**Crystals that contain oxygen compared by density and mean nearest-neighbour distance**

The density and mean nearest-neighbour distance of 17 crystals that contain oxygen were calculated with SevenNet-0 in SevenNet and are gathered in the table that follows. The column of mean atomic masses is derived from the formulas and is independent of the calculations.

```
crystal            structure  density (g/cm³)  mean nearest-neighbour distance (Å)  mean atomic mass (u)
MgCd5O6                 P31m              5.8                                2.129                  56.9
Mg3ZnCdO5               P2/m              5.2                                2.149                  33.1
YSc3In4O12                R3              5.6                                2.123                  43.8
SnPbO3      cubic perovskite              8.8                                2.234                  74.8
LiLaW2O8                 I-4              6.4                                1.938                  53.5
TiGeO4                P6_3mc              2.2                                1.758                  30.7
La2ScAlO6             P4/mbm              6.0                                2.069                  44.6
BaSrTi2O6               Pmm2              5.3                                2.063                  41.7
CaCrO4              I4_1/amd              3.0                                1.792                  26.0
Sr2Zr2S3O3              Pmmm              4.2                                2.424                  50.2
MgTiO3                  R-3c              3.8                                1.978                  24.0
Si3GeO8                  P-4              2.5                                1.640                  23.7
BaSrHfPbO6              Pmm2              7.7                                2.237                  70.7
Si2SnO6                   C2              3.3                                1.668                  30.1
Ba2SO                 P4/mmm              4.8                                3.034                  80.7
BaTiO3                   R3m              5.7                                2.061                  46.6
CeGeO4                I4_1/a              6.2                                1.882                  46.1
```

Of the crystals in the table, SnPbO3 has the highest density, at 8.8 g/cm³, and TiGeO4 has the lowest, at 2.2 g/cm³. There is a broad tendency for the density to follow the mean atomic mass, so that a higher mean atomic mass mostly comes with a higher density. Compare Ba2SO with CeGeO4. The former has the higher mean atomic mass, 80.7 u against 46.1 u, but its density is lower, 4.8 g/cm³ against 6.2 g/cm³. Since density is mean atomic mass over volume per atom, the larger volume per atom of Ba2SO, 28.19 Å³ compared with 12.42 Å³ in CeGeO4, outweighs its heavier atoms and makes it the less dense crystal. Another departure from the trend appears with Sr2Zr2S3O3 and YSc3In4O12. Although the mean atomic mass of Sr2Zr2S3O3 is higher (50.2 u compared with 43.8 u for YSc3In4O12), its density (4.2 g/cm³) is lower than that of YSc3In4O12 (5.6 g/cm³). The lower density of Sr2Zr2S3O3 follows from its atoms taking up more room than those of YSc3In4O12, 19.92 Å³ against 13.03 Å³ per atom, which outweighs their greater mass. The 3 crystals that contain germanium have a mean density of 3.6 g/cm³, while the remaining ones average 5.4 g/cm³.